The data cover 15 crystals of three elements. Their minimum direct gaps were computed in Quantum ESPRESSO 7.5 at the LDA level. Before these calculations, all structures were relaxed with r2SCAN. No calculation was needed for the mean atomic mass. The formula determines it.

```json
[
  {"crystal": "BaLiF3", "structure": "cubic perovskite", "mean atomic mass (u)": 40, "minimum direct gap (eV)": 6.560},
  {"crystal": "YPO4", "structure": "I4_1/amd", "mean atomic mass (u)": 31, "minimum direct gap (eV)": 6.009},
  {"crystal": "ScNbO4", "structure": "P2/c", "mean atomic mass (u)": 34, "minimum direct gap (eV)": 3.548},
  {"crystal": "MgAl2C2", "structure": "P-3m1", "mean atomic mass (u)": 20, "minimum direct gap (eV)": 2.963},
  {"crystal": "NbSbO4", "structure": "Pna2_1", "mean atomic mass (u)": 46, "minimum direct gap (eV)": 2.775},
  {"crystal": "K2PtF6", "structure": "P-3m1", "mean atomic mass (u)": 43, "minimum direct gap (eV)": 2.436},
  {"crystal": "TaNO", "structure": "P2_1/c", "mean atomic mass (u)": 70, "minimum direct gap (eV)": 2.077},
  {"crystal": "Mg4Te3Se", "structure": "I-42m", "mean atomic mass (u)": 70, "minimum direct gap (eV)": 2.056},
  {"crystal": "Tl3AsO3", "structure": "R3m", "mean atomic mass (u)": 105, "minimum direct gap (eV)": 1.919},
  {"crystal": "Al3In5N8", "structure": "C2/m", "mean atomic mass (u)": 48, "minimum direct gap (eV)": 1.259},
  {"crystal": "W2MoO9", "structure": "Cmmm", "mean atomic mass (u)": 51, "minimum direct gap (eV)": 0.985},
  {"crystal": "Ge3Sn3N8", "structure": "P-6", "mean atomic mass (u)": 49, "minimum direct gap (eV)": 0.746},
  {"crystal": "Zr3Ni3Sb4", "structure": "I-43d", "mean atomic mass (u)": 94, "minimum direct gap (eV)": 0.672},
  {"crystal": "InTlSe2", "structure": "I4/mcm", "mean atomic mass (u)": 119, "minimum direct gap (eV)": 0.527},
  {"crystal": "CsSnI3", "structure": "cubic perovskite", "mean atomic mass (u)": 126, "minimum direct gap (eV)": 0.358}
]
```

Among these crystals, the minimum direct gap is largest for BaLiF3 (6.560 eV). It is smallest for CsSnI3 (0.358 eV). Crystals with a higher mean atomic mass mostly have a smaller minimum direct gap. This is a tendency, and exceptions occur. BaLiF3 and MgAl2C2 form an exception. The mean atomic mass of BaLiF3 is 40 u, against 20 u for MgAl2C2. The minimum direct gap of BaLiF3 is 6.560 eV, which is larger than the 2.963 eV of MgAl2C2.